Results for crystals that contain bromine: maximum zone-centre phonon frequency without LO shift, minimum optical phonon frequency and density

The values in the table come from PBEsol calculations in Quantum ESPRESSO and give the maximum zone-centre phonon frequency without LO shift, minimum optical phonon frequency and density of 18 crystals that contain bromine.

| crystal | structure | max. phonon at Γ, no LO shift (cm⁻¹) | min. optical phonon at Γ (cm⁻¹) | density (g/cm³) |
|---|---|---|---|---|
| Hg2IBr | I4mm | 196.1 | 28 | 7.861 |
| Cu2HgBr4 | I-42m | 175.6 | 35 | 5.779 |
| CdBr2 | fluorite | 119.5 | 58 | 5.580 |
| La2I3Br3 | P-6 | 143.7 | 60 | 5.529 |
| Ba2BrN | R-3m | 348.8 | 61 | 5.386 |
| Tl3SbBr6 | Fm-3m | 171.1 | -47 | 5.290 |
| SrBrF | P6_3/mmc | 291.4 | 67 | 4.649 |
| Li2Ag2BrCl3 | R3m | 347.1 | 36 | 4.478 |
| BaBr2 | fluorite | 104.3 | 98 | 4.475 |
| RbCdBr3 | cubic perovskite | 162.7 | 23 | 4.463 |
| RbPbBr3 | cubic perovskite | 105.9 | -34 | 4.415 |
| Cs2BrCl | P4/mmm | 94.0 | 35 | 4.406 |
| Cs2SnBr4Cl2 | I4/mmm | 280.1 | 27 | 4.238 |
| CsBr2F | P4/mmm | 275.3 | -29 | 3.991 |
| CaBr2 | fluorite | 127.6 | 121 | 3.808 |
| Na2IBr | P4/mmm | 168.0 | 41 | 3.527 |
| K2CuBr4 | P4/mmm | 232.8 | 52 | 3.426 |
| CsKBr2 | P-3m1 | 124.2 | 54 | 3.423 |

The table shows no clear relation between the density and the maximum zone-centre phonon frequency without LO shift. Hg2IBr has the highest density in the table, 7.861 g/cm³, and CsKBr2 has the lowest, 3.423 g/cm³. A close match in density, 3.426 g/cm³ for K2CuBr4 and 3.423 g/cm³ for CsKBr2, comes here with a clear gap in maximum zone-centre phonon frequency without LO shift, 232.8 cm⁻¹ against 124.2 cm⁻¹. We give imaginary frequencies with a negative sign in the table. A structure with such a frequency is not stable in the form shown.